Minimum direct gap and ionisation energy of films with (10-10) faces

Here are 10 films with (10-10) faces. Their minimum direct gap and ionisation energy were calculated with r2SCAN in VASP. All structures had been relaxed with PBEsol before these runs.

\begin{tabular}{lrrrr}
\hline
crystal & crystal structure & film & minimum direct gap (eV) & ionisation energy (eV) \\
\hline
MgTe(10-10) & wurtzite & 4.0 Å & 3.479 & 6.06 \\
BaCl2(10-10) & – & 14 Å, Cl at the surface & 5.241 & 7.18 \\
Mg2Zn3SnO6(10-10) & – & 10 Å, Sn at the surface & 1.541 & 5.54 \\
SnC(10-10) & wurtzite & 15.4 Å, H-capped & 1.770 & 4.59 \\
InP(10-10) & wurtzite & 10.8 Å & 1.430 & 5.35 \\
InSb(10-10) & wurtzite & 8.0 Å & 1.002 & 4.77 \\
Ge3Sn(10-10) & P-3m1 & 14.4 Å, H-capped & 0.390 & 4.36 \\
MgS(10-10) & P6\_3mc & 3.5 Å & 4.221 & 6.39 \\
GaN(10-10) & wurtzite & 5.5 Å & 2.310 & 5.95 \\
SiC(10-10) & P6\_3mc & 5.3 Å, H-capped & 3.575 & 5.31 \\
\hline
\end{tabular}

- The ionisation energy and the minimum direct gap tend to move together: higher ionisation energy, larger minimum direct gap.
- An exception: Mg2Zn3SnO6(10-10) has a higher ionisation energy than SiC(10-10) (5.54 eV, 5.31 eV), and still its minimum direct gap is smaller (1.541 eV, 3.575 eV).
- A further case is InP(10-10), whose ionisation energy of 5.35 eV is higher than the 4.59 eV of SnC(10-10), even though its minimum direct gap of 1.430 eV is smaller than the 1.770 eV of SnC(10-10).
- BaCl2(10-10) has the largest minimum direct gap (5.241 eV), Ge3Sn(10-10) the smallest (0.390 eV).